I have now computed volume per atom, formation energy and lattice parameter c for 6 crystals of space group P4mm that contain chlorine with r2SCAN, running the unnamed code, and the results are collected in the following table.

```
crystal       volume per atom (Å³)  formation energy (eV/atom)   c (Å)
In2Ag2IBr2Cl                  35.3                      -0.618  9.4666
In2Tl2IBr2Cl                  33.3                      -0.892  8.2637
Th2BrN2Cl                     20.6                      -2.369  7.4113
La2BiClF2                     22.8                      -2.917  7.1221
La2SbClF2                     22.2                      -3.005  7.0631
La2AsClF2                     20.4                      -3.145  6.9089
```

I find the highest formation energy for In2Ag2IBr2Cl, at -0.618 eV/atom, and the lowest formation energy for La2AsClF2, at -3.145 eV/atom. Ordering the table by formation energy gives the same sequence as ordering it by lattice parameter c, without a single exception. Averaged over the 3 crystals that contain lanthanum, the formation energy is -3.022 eV/atom. For the rest it is -1.293 eV/atom. Down the group, the formation energy goes up at every step: La2AsClF2 -3.145 eV/atom, La2SbClF2 -3.005 eV/atom, La2BiClF2 -2.917 eV/atom.